Crystals of space group P-6m2: density and volume per atom

The following table contains density and volume per atom for 7 crystals of space group P-6m2. The values were calculated with the unnamed plane-wave code at the r2SCAN+SOC level. No calculation is required for the mean atomic mass, which is determined by the formula.

```
crystal	mean atomic mass (u)	density (g/cm³)	volume per atom (Å³)
CaLiGa	38.91	2.8	23.29
Ca3SiTe	55.18	3.0	30.27
Ti2Pb2P3Cl3	70.94	5.6	21.03
InNi6Sn	73.21	9.7	12.56
InCu6Sn	76.85	9.2	13.93
W3MoN4	87.94	14.4	10.17
HfTaCu2	121.63	12.6	16.01
```

Where the density is higher, the mean atomic mass is, as a rule, higher too. An exception is formed by InNi6Sn and InCu6Sn: the density of InNi6Sn (9.7 g/cm³) is higher than that of InCu6Sn (9.2 g/cm³), yet its mean atomic mass (73.21 u) is lower than that of InCu6Sn (76.85 u). InCu6Sn is the less dense of the two, although its atoms are heavier. This is explained by the room they take up: the volume per atom is 13.93 Å³ for InCu6Sn against 12.56 Å³ for InNi6Sn. Since density is the mean atomic mass divided by the volume per atom, the larger volume outweighs the heavier atoms.